We calculated the band gaps of 6 crystals of space group P3m1 with GFN1-xTB, using tblite 0.8.0, and collected the results in the table below. All calculations used structures previously relaxed with r2SCAN. The mean atomic mass in the table was obtained directly from the formula and not from the calculations.

| crystal | mean atomic mass (u) | band gap (eV) |
|---|---|---|
| WSi3C4 | 39.5 | 0.0 |
| TaSi3C4 | 39.2 | 0.0 |
| ZrSi7C8 | 24.0 | 0.9 |
| Si7PbC8 | 31.2 | 1.5 |
| Si7SnC8 | 25.7 | 1.9 |
| Si7GeC8 | 22.8 | 2.4 |

Along the series Si7GeC8 2.4 eV, Si7SnC8 1.9 eV, Si7PbC8 1.5 eV, in which one element was replaced by the next one down its group, the band gap fell at every step. The mean atomic mass tended to fall as the band gap rose. The comparison of Si7PbC8 with ZrSi7C8 ran counter to this: a band gap of 1.5 eV against 0.9 eV came with a mean atomic mass of 31.2 u against 24.0 u, so the mean atomic mass of Si7PbC8 was higher.